Overview of the calculated minimum direct gaps of crystals of three elements

Calculations with PBE+D3(BJ) in Quantum ESPRESSO 7.5 were carried out for 11 crystals of three elements. The resulting minimum direct gaps are summarized in the table. The geometries used here had been obtained beforehand by relaxation with PBEsol. No calculation is required for the mean atomic mass, which is determined by the formula.

| crystal | structure | minimum direct gap (eV) | mean atomic mass (u) |
|---|---|---|---|
| Bi2SeO2 | I4/mmm | 1.50 | 105.79 |
| MgZn7Te8 | Pm | 1.36 | 93.92 |
| MgZnTe2 | R3m | 1.39 | 86.22 |
| Cd2SeS | P3m1 | 0.76 | 83.96 |
| GaIn3P4 | P-43m | 0.84 | 67.26 |
| RbKO | P4/nmm | 1.60 | 46.85 |
| Na3SbS3 | R3c | 2.65 | 40.99 |
| MgSnO3 | R32 | 2.43 | 38.20 |
| NaCuO | I4/mmm | 1.47 | 34.18 |
| Si3Ge3N8 | R3 | 3.02 | 29.59 |
| SiGeO4 | I4_1md | 3.09 | 27.45 |

An inverse relation between minimum direct gap and mean atomic mass is seen: the crystals with a larger minimum direct gap mostly show a lower mean atomic mass. The tendency does not hold for Bi2SeO2 and GaIn3P4. With a minimum direct gap of 1.50 eV, Bi2SeO2 exceeds GaIn3P4 (0.84 eV), but its mean atomic mass, 105.79 u, is higher than that of GaIn3P4, 67.26 u. Values of the minimum direct gap range from 0.76 eV for Cd2SeS to 3.09 eV for SiGeO4.